## Computed band gaps for crystals of three elements

This table gives calculated band gaps for 9 crystals of three elements. The calculations used SCAN and were run in VASP. The crystal structures were relaxed beforehand with HSE06. No calculation is involved in the mean atomic mass, which is obtained from the formula of each crystal.

| crystal | mean atomic mass (u) | band gap (eV) |
|---|---|---|
| SrCaO2 (P-3m1) | 40 | 3.51 |
| YVO4 (I4_1/amd) | 34 | 3.35 |
| ZnGeO3 (R-3) | 37 | 3.06 |
| NbAlO4 (P2_12_12) | 31 | 2.80 |
| Sc2CdO4 (R3m) | 38 | 2.63 |
| GaCuO2 (R-3m) | 41 | 1.24 |
| GaCuS2 (R-3m) | 49 | 0.88 |
| Sc5GaN6 (C2/m) | 32 | 0.84 |
| AlSiP3 (Pnma) | 30 | 0.55 |

No clear relation between the band gap and the mean atomic mass is apparent in this table. The largest band gap belongs to SrCaO2 (3.51 eV), the smallest to AlSiP3 (0.55 eV). Averaged over the 6 crystals that contain oxygen, the band gap is 2.77 eV. The remaining crystals give a mean of 0.76 eV.